### A table of maximum gap near the Fermi level and defect formation energy for point defects in crystals that contain platinum

The maximum gap near the Fermi level and defect formation energy shown for these 8 point defects in crystals that contain platinum are calculated values, obtained with PBEsol in GPAW.

```
crystal   crystal structure                                                                    defect  max. gap near the Fermi level (eV)  defect formation energy (eV)
PtSnSe4                   –                                       Pt vacancy, sheet, cell of 35 atoms                               0.638                          4.28
PtS2                      –                                       Pt vacancy, sheet, cell of 35 atoms                               0.574                          2.89
TiPtSn         half-Heusler                                       Pt-on-Sn antisite, cell of 24 atoms                               0.323                          2.52
ScPtSb         half-Heusler                                              Pt vacancy, cell of 23 atoms                               0.233                          2.33
PtS                P4_2/mmc  Cu interstitial, −1% biaxial strain in the (001) plane, cell of 33 atoms                               0.220                          1.51
K2PtF6                P-3m1                                          F interstitial, cell of 28 atoms                               2.149                          0.71
PtSnSeS3               Ima2                Se-on-S antisite (next to 2 Pt and 1 Sn), cell of 24 atoms                               0.332                          0.12
PtSeS                     –                                 S-on-Se antisite, sheet, cell of 36 atoms                               1.502                         -0.14
```

The S-on-Se antisite in PtSeS has the lowest defect formation energy in the set, -0.14 eV, while that of the Pt vacancy in PtSnSe4 is the highest, at 4.28 eV. There is no obvious trend linking maximum gap near the Fermi level to defect formation energy among these crystals. Each defect is neutral, and any atom added or removed is taken from or given to the pure element.